Calculated volume per atom and density for 9 crystals that contain sulfur are given in the table. The calculations used BLYP+D4 as implemented in the unnamed plane-wave code. The mean atomic mass follows from the formula alone and was not calculated.

| crystal | volume per atom (Å³) | mean atomic mass (u) | density (g/cm³) |
|---|---|---|---|
| PbS (rock salt) | 28.8 | 119.6 | 6.9 |
| HgS (zinc blende) | 26.7 | 116.3 | 7.2 |
| CdS (wurtzite) | 25.6 | 72.2 | 4.7 |
| CdS (zinc blende) | 25.5 | 72.2 | 4.7 |
| ZnS (wurtzite) | 19.8 | 48.7 | 4.1 |
| TaS2 (CdI2 type) | 19.5 | 81.7 | 7.0 |
| MoS2 (R3m) | 17.6 | 53.4 | 5.0 |
| ScS (rock salt) | 17.4 | 38.5 | 3.7 |
| MgS (rock salt) | 17.3 | 28.2 | 2.7 |

The volume per atom and the mean atomic mass broadly rise together. Crystals with a larger volume per atom mostly also have a higher mean atomic mass. This does not hold for CdS (wurtzite) and TaS2. Although the volume per atom of CdS (wurtzite) is larger (25.6 Å³ compared with 19.5 Å³), its mean atomic mass is lower (72.2 u compared with 81.7 u).